# Crystals that contain silicon and their calculated formation energy and minimum direct gap

For 17 crystals that contain silicon, the formation energy and minimum direct gap were obtained from r2SCAN calculations in GPAW and are collected in the following table.

| crystal | formation energy (eV/atom) | minimum direct gap (eV) |
|---|---|---|
| LuScSi2O7 (C2) | −3.4196 | 5.391 |
| Y2Si2O7 (Fd-3m) | −3.3331 | 5.681 |
| SiGe11 (Cm) | 0.0051 | 0.506 |
| ZnSiAsP (Cc) | −0.3431 | 1.432 |
| Ca3SiO (Pm-3m) | −1.6227 | 0.221 |
| Al2SiO5 (P-1) | −3.1506 | 6.835 |
| TiSiN2O (Cc) | −1.8442 | 2.828 |
| Si3Ge2Sn (P3m1) | 0.0901 | 0.472 |
| SiGeO4 (Imm2) | −2.2475 | 4.976 |
| Hf3Si3N8 (P31c) | −1.3271 | 2.967 |
| BSi2As (I-42d) | −0.0908 | 0.283 |
| Si2Ge2Sn (Cm) | 0.0719 | 0.755 |
| Ag3SiP7 (P2_1/m) | −0.0583 | 0.683 |
| Si5Sn (Imm2) | 0.0725 | 0.781 |
| SiGeO4 (Pc) | −2.3137 | 5.132 |
| SiSn2 (Imm2) | 0.1119 | 0.279 |
| TiSiO4 (Pmma) | −3.0161 | 3.869 |

In most cases, the formation energy is lower where the minimum direct gap is larger. An exception is found for Si5Sn and Ca3SiO. The minimum direct gap of Si5Sn is larger (0.781 eV against 0.221 eV), yet its formation energy is higher (0.0725 eV/atom against −1.6227 eV/atom). For the 8 crystals that contain oxygen, the formation energy averages −2.6184 eV/atom, against −0.1631 eV/atom for all other entries.